Calculated density and volume per atom for 11 crystals of space group Fmm2. Method revTPSS, program VASP 6.6.1.

| crystal | density (g/cm³) | volume per atom (Å³) |
|---|---|---|
| Cs2Tl2Br3Cl3 | 4.44 | 38.1 |
| Cs2In2Br3Cl3 | 3.85 | 36.3 |
| Cs2Ga2Br3Cl3 | 3.93 | 31.7 |
| HfTiTaAl9 | 5.62 | 16.0 |
| TaNb7P8 | 7.13 | 15.7 |
| TiTaNbAl9 | 5.00 | 15.6 |
| TiTaAl9Mo | 5.14 | 15.3 |
| TiTaAl9W | 5.96 | 15.2 |
| TiTaAl9Ni | 4.83 | 15.2 |
| TaNb7C8 | 8.38 | 11.5 |
| TaNb7N8 | 9.04 | 10.8 |

In most rows a higher density goes with a smaller volume per atom. TaNb7P8 and TiTaAl9Ni go against the trend. Density: 7.13 g/cm³ and 4.83 g/cm³. Volume per atom: 15.7 Å³ and 15.2 Å³, so the volume per atom of TaNb7P8 is larger. TaNb7P8 is the denser of the two even though its volume per atom is larger. The reason is atomic mass: the mean for TaNb7P8 is 67 u, against 44 u for TiTaAl9Ni. HfTiTaAl9 against TiTaNbAl9 is a further case. The density of HfTiTaAl9 is higher (5.62 g/cm³ against 5.00 g/cm³), while its volume per atom, at 16.0 Å³, is larger than the 15.6 Å³ found for TiTaNbAl9. For HfTiTaAl9 the volume per atom is larger than for TiTaNbAl9, yet HfTiTaAl9 has the higher density. Its atoms weigh 54 u on average, those of TiTaNbAl9 47 u. Range of density: from 3.85 g/cm³ for Cs2In2Br3Cl3 to 9.04 g/cm³ for TaNb7N8. Cs2Ga2Br3Cl3 3.93 g/cm³, Cs2In2Br3Cl3 3.85 g/cm³, Cs2Tl2Br3Cl3 4.44 g/cm³. No steady trend in density down the group. The 4 crystals that contain niobium average 7.39 g/cm³ in density. The others average 4.82 g/cm³.